# Computed maximum zone-centre phonon frequency without LO shift, density and mean nearest-neighbour distance for crystals of three elements

Here we look at 7 crystals of three elements. For each one, the maximum zone-centre phonon frequency without LO shift, density and mean nearest-neighbour distance were computed with MACE-MPA-0, using MACE, and the results are collected in the table.

\begin{tabular}{lrrrr}
\hline
crystal & structure & max. phonon at Γ, no LO shift (cm⁻¹) & density (g/cm³) & mean nearest-neighbour distance (Å) \\
\hline
Nb2WMo2 & Fmm2 & 233.4 & 11.156 & 2.74 \\
Cu2AgPt & I-4m2 & 192.0 & 12.347 & 2.70 \\
Fe2NiPt & Pmmm & 219.1 & 11.788 & 2.54 \\
Al2InAs3 & Cm & 343.6 & 4.303 & 2.50 \\
MgNb2S4 & Pnnm & 394.9 & 4.449 & 2.49 \\
Fe2SiGe & Pmn2\_1 & 326.5 & 7.005 & 2.33 \\
HfSnO4 & P-4m2 & 669.1 & 8.688 & 2.06 \\
\hline
\end{tabular}

- A crystal with a larger mean nearest-neighbour distance will, more often than not, have a lower maximum zone-centre phonon frequency without LO shift.
- Nb2WMo2 and Cu2AgPt run against this tendency. Nb2WMo2 has the larger mean nearest-neighbour distance of the two (2.74 Å and 2.70 Å), while its maximum zone-centre phonon frequency without LO shift is higher (233.4 cm⁻¹ and 192.0 cm⁻¹).
- Scanning the maximum zone-centre phonon frequency without LO shift column, you will find the largest value for HfSnO4, at 669.1 cm⁻¹, and the smallest for Cu2AgPt, at 192.0 cm⁻¹.